This table contains 13 crystals that contain indium and their mean nearest-neighbour distance and elastic constant C11, each calculated with PET-OMAD-S in UPET.

```
crystal            mean nearest-neighbour distance (Å)  C11 (GPa)
In2Se3 (R-3c)                                     2.69         97
Ti4AlInC2 (P-6m2)                                 2.31        269
Al7In (P4/mmm)                                    2.85        102
TiInAg2 (Heusler)                                 2.83        112
Li4In2CdPd (R3m)                                  2.73         95
HfIn3N4 (Pm-3m)                                   2.32        301
SrMg2ZnIn (I4mm)                                  2.88         39
In6PN5 (P3m1)                                     2.19        167
In4AsP3 (P-43m)                                   2.56         87
MgInAgSn (F-43m)                                  3.05         44
AlIn4As5 (R3m)                                    2.58         95
ScGaInN3 (P-3m1)                                  2.21        357
Li2MgIn (Heusler)                                 2.88         42
```

As a rule, though with exceptions, the crystals with a higher elastic constant C11 have a smaller mean nearest-neighbour distance. Al7In and In4AsP3 run against this tendency: Al7In has the higher elastic constant C11 (102 GPa against 87 GPa), yet its mean nearest-neighbour distance is larger (2.85 Å against 2.56 Å). Of the crystals listed, ScGaInN3 has the highest elastic constant C11 (357 GPa) and SrMg2ZnIn the lowest elastic constant C11 (39 GPa). The 3 crystals that contain nitrogen have a mean elastic constant C11 of 275 GPa, the others one of 98 GPa.